The following table gives calculated values for 10 films that contain molybdenum. The work function, mean nearest-neighbour distance and surface energy were computed with r2SCAN, and all runs were performed with the unnamed plane-wave code.

```
crystal         crystal structure    film  work function (eV)  mean nearest-neighbour distance (Å)  surface energy (J/m²)
TiTa4Mo5(110)              P4/mmm   6.8 Å                4.75                                 2.74                    2.8
InMo3Te3(0001)             P6_3/m   4.6 Å                4.71                                 2.71                    0.8
TiMo(010)                    Cmmm  21.0 Å                4.70                                 2.66                    2.3
TaMo3N4(10-10)              P-3m1  12.3 Å                4.66                                 2.14                    2.2
W3Mo(010)                    Cmmm   4.5 Å                4.60                                 2.59                    3.2
TaNb4Mo5(110)              P4/mmm   9.0 Å                4.51                                 2.72                    2.7
NbMo5(100)                   P2/m   5.5 Å                3.92                                 2.52                    3.3
Ti2Mo2CN(100)               I-4m2   8.5 Å                3.88                                 2.02                    2.0
Ti2Mo5(100)                  C2/m   9.8 Å                3.79                                 2.65                    2.7
NaMoO2(11-20)                R-3m   4.2 Å                2.25                                 2.11                    1.4
```

On the whole, mean nearest-neighbour distance and work function move in the same direction across the table, although individual crystals depart from this. One departure from the trend concerns Ti2Mo5(100) and TaMo3N4(10-10). With a mean nearest-neighbour distance of 2.65 Å, Ti2Mo5(100) lies above TaMo3N4(10-10) at 2.14 Å, but its work function, 3.79 eV, is smaller than that of TaMo3N4(10-10), 4.66 eV.